Calculations with PBEsol in VASP provided the density and lattice parameter a of 11 crystals of space group Fm-3m that contain oxygen, which are presented in the following table. Unlike the other columns, the mean atomic mass is not a result of the calculations but is obtained from the formula of each crystal.

| crystal | density (g/cm³) | mean atomic mass (u) | a (Å) |
|---|---|---|---|
| Sr2LuFeO6 | 6.68 | 50 | 7.93 |
| La2ScBiO6 | 6.91 | 63 | 8.45 |
| PbSbO3 | 8.58 | 75 | 8.36 |
| SrHfPb2O6 | 7.98 | 78 | 8.65 |
| SrFe2SnO6 | 6.35 | 41 | 7.56 |
| Sr2ReWO6 | 8.55 | 64 | 7.93 |
| SrNbRu2O6 | 6.94 | 48 | 7.71 |
| InRePb2O6 | 10.01 | 81 | 8.14 |
| SrHfRu2O6 | 8.11 | 56 | 7.73 |
| Ba2SrSeO6 | 6.14 | 54 | 8.34 |
| Ba2YbRuO6 | 7.64 | 64 | 8.24 |

SrHfPb2O6 shows the largest lattice parameter a in the set, 8.65 Å, while the smallest lattice parameter a, 7.56 Å, is found for SrFe2SnO6. A positive relation between lattice parameter a and mean atomic mass is apparent. Crystals whose lattice parameter a is larger generally have a higher mean atomic mass, though not in every case. An exception is La2ScBiO6. Its lattice parameter a (8.45 Å) is larger than that of InRePb2O6 (8.14 Å), yet its mean atomic mass, 63 u, is lower than the 81 u of InRePb2O6. Ba2SrSeO6 and Sr2ReWO6 likewise do not follow the tendency. Ba2SrSeO6 shows the larger lattice parameter a, 8.34 Å compared with 7.93 Å for Sr2ReWO6, but its mean atomic mass, 54 u, is lower than the 64 u of Sr2ReWO6. With lattice parameter a values of 8.36 Å and 8.34 Å, PbSbO3 and Ba2SrSeO6 are almost indistinguishable in this respect, whereas their mean atomic mass values, 75 u and 54 u, are clearly distinct. Taking separately the 3 crystals that contain lead, one finds a mean lattice parameter a of 8.38 Å for them and of 7.99 Å for the rest.